Calculated values (PBE, VASP) of the net spin moment per atom and formation energy are listed for 6 crystals of space group Pmm2 that contain tungsten. Mean atomic mass: taken from the formula, not from the calculations.

| crystal | mean atomic mass (u) | net moment per atom (μB) | formation energy (eV/atom) |
|---|---|---|---|
| VWO5 | 45.0 | 0.089 | -2.1986 |
| TaCo8NiW2 | 89.9 | 0.199 | -0.1249 |
| Al4Co2WMo | 63.2 | 0.146 | -0.0999 |
| CoIrW5Mo | 158.3 | 0.163 | 0.0551 |
| Fe3WMo2Ge2 | 86.1 | 0.759 | 0.1001 |
| RuWCN | 77.7 | 0.093 | 0.2668 |

Mean atomic mass and net spin moment per atom mostly rise together: a higher mean atomic mass usually means a larger net spin moment per atom. An exception: the mean atomic mass of CoIrW5Mo is higher than that of Fe3WMo2Ge2 (158.3 u against 86.1 u), but its net spin moment per atom is smaller (0.163 μB against 0.759 μB).

Net spin moment per atom: maximum 0.759 μB (Fe3WMo2Ge2), minimum 0.089 μB (VWO5). Mean net spin moment per atom: 0.356 μB for the 3 crystals that contain molybdenum, 0.127 μB for the rest.